The table below lists the mean nearest-neighbour distance and band gap of 13 crystals that contain yttrium, as calculated with PW91 in Quantum ESPRESSO.

```
crystal	mean nearest-neighbour distance (Å)	band gap (eV)
YAlO3 (R-3c)	1.9758	5.08
Y2O3 (P-3m1)	2.2772	4.18
Ba2YNbO6 (Fm-3m)	2.2305	3.01
YTaO4 (P-4m2)	2.1028	2.46
Y3BePS4 (P-43m)	2.3831	1.72
YN (rock salt)	2.4512	0.22
YNiBi (half-Heusler)	2.8085	0.20
YP (rock salt)	2.8336	0.00
YSe (rock salt)	2.8828	0.00
YAs (rock salt)	2.9113	0.00
YSb (rock salt)	3.0993	0.00
YGaN2 (P4/mmm)	2.3290	0.00
YS (rock salt)	2.7652	0.00
```

The largest mean nearest-neighbour distance is found for YSb and the smallest for YAlO3. A tendency can be seen in the table: a larger mean nearest-neighbour distance mostly comes with a smaller band gap.

YNiBi and YGaN2 form an exception: with mean nearest-neighbour distance values of 2.8085 Å and 2.3290 Å, the band gap of YNiBi (0.20 eV) is larger than that of YGaN2 (0.00 eV). The tendency is also not followed by Y2O3 and YTaO4. In this pair it is Y2O3 that has the larger mean nearest-neighbour distance, at 2.2772 Å compared with 2.1028 Å for YTaO4. Its band gap, however, is larger, amounting to 4.18 eV as against 2.46 eV. Along YN 2.4512 Å, YP 2.8336 Å, YAs 2.9113 Å, YSb 3.0993 Å, where one element descends its group, the mean nearest-neighbour distance rises steadily.

Measured band gaps are usually larger than those calculated with PW91.